# Density of states near the Fermi level, maximum atomic spin moment and change in volume per atom in point defects in crystals that contain zirconium

I calculated the density of states near the Fermi level, maximum atomic spin moment and change in volume per atom of 9 point defects in crystals that contain zirconium with PBE, using the unnamed plane-wave code, and the table lists the results.

```
crystal      crystal structure                      defect  DOS within 0.4 eV of the Fermi level (states/eV per atom)  max. spin moment of an atom (μB)  change in volume (%)
Zr2HfTiSi4                  Pm  Mn-doped, cell of 32 atoms                                                      0.396                             2.871                -1.468
Zr2Co6Cu6P7                 Pm                     14.3% C                                                      0.530                             0.295                -1.844
Zr2VCoH6                  Amm2  Mo-doped, cell of 30 atoms                                                      0.435                             0.690                -2.514
ZrOs                 CsCl type                      25% Co                                                      0.423                             1.216                -1.228
ZrTi2N3                 I4/mmm  Mn-doped, cell of 30 atoms                                                      0.404                             3.353                 0.347
ZrHfCrN3                  P3m1  Al-doped, cell of 36 atoms                                                      0.301                             1.936                 0.069
ZrRu                 CsCl type  Mn-doped, cell of 32 atoms                                                      0.356                             3.904                -1.092
Zr2CrB2                 P4/mbm   V-doped, cell of 30 atoms                                                      0.662                             0.737                -2.429
ZrTi3N4                   Cmmm   V-doped, cell of 32 atoms                                                      0.429                             0.657                -1.918
```

Where one crystal has a higher density of states near the Fermi level than another, its maximum atomic spin moment is usually smaller. Mn-doped ZrTi2N3 has a higher density of states near the Fermi level than Al-doped ZrHfCrN3 (0.404 states/eV per atom against 0.301 states/eV per atom), yet its maximum atomic spin moment is larger: 3.353 μB against 1.936 μB. I find the largest maximum atomic spin moment for Mn-doped ZrRu and the smallest for Zr2Co6Cu6P7 with 14.3% C, at 3.904 μB and 0.295 μB respectively.